# Volume per atom and density of crystals that contain zirconium

For 7 crystals that contain zirconium, the volume per atom and density given here were calculated with r2SCAN+rVV10, using VASP.

| crystal | volume per atom (Å³) | density (g/cm³) |
|---|---|---|
| ZrHf3O8 (P-4m2) | 10.919 | 9.6 |
| LuZr (WC type) | 25.483 | 8.7 |
| Zr3N2 (R3m) | 14.506 | 6.9 |
| ZrHfSe4 (P2/m) | 25.454 | 6.4 |
| BaZrO3 (I4/mcm) | 14.759 | 6.2 |
| ZrHfTe2S2 (P2/m) | 26.977 | 6.0 |
| ZrGaIn7Se7 (P3m1) | 28.508 | 5.5 |

At the upper end of the volume per atom values stands ZrGaIn7Se7, with 28.508 Å³. At the lower end stands ZrHf3O8, with 10.919 Å³. In general, a higher density goes together with a smaller volume per atom in this set, although the relation is not strict.

An exception is LuZr compared with BaZrO3: its density is higher, 8.7 g/cm³ against 6.2 g/cm³, yet its volume per atom, 25.483 Å³, is larger than the 14.759 Å³ of BaZrO3. Although LuZr has the larger volume per atom, it is the denser of the two, because its atoms are heavier on average: 133.10 u against 55.31 u for BaZrO3.